### Table of volume per atom and formation energy for crystals that contain indium

This table contains 10 crystals that contain indium. Their volume per atom and formation energy were computed with SevenNet-l3i5 in SevenNet. Unlike the other columns, the mean atomic mass is derived directly from the formula rather than calculated.

| crystal | structure | mean atomic mass (u) | volume per atom (Å³) | formation energy (eV/atom) |
|---|---|---|---|---|
| AlIn2BN4 | Pm | 40 | 11.77 | -0.3245 |
| Sc3InSi4O14 | C2 | 27 | 11.98 | -2.9302 |
| Sc2InN3 | P-3m1 | 41 | 12.03 | -1.2040 |
| In2O3 | P-4m2 | 56 | 14.72 | -1.2410 |
| GdInO3 | C2/m | 64 | 14.95 | -2.4322 |
| Ba2InSbO6 | P4/mmm | 61 | 15.03 | -2.0715 |
| Sc6In2O | Fm-3m | 57 | 20.23 | -0.9969 |
| AlGa2In3P6 | C2 | 58 | 23.55 | -0.3557 |
| Al3In2As5 | I-4m2 | 69 | 25.99 | -0.3819 |
| Cs2InPBr6 | P4/mmm | 89 | 34.79 | -1.0721 |

With 34.79 Å³, the volume per atom of Cs2InPBr6 is the largest in the table. That of AlIn2BN4, 11.77 Å³, is the smallest. As a rule, crystals whose volume per atom is larger also have a higher mean atomic mass. The tendency is not followed by Sc6In2O and GdInO3. Although the volume per atom of Sc6In2O is larger (20.23 Å³ against 14.95 Å³), its mean atomic mass is lower than that of GdInO3 (57 u against 64 u).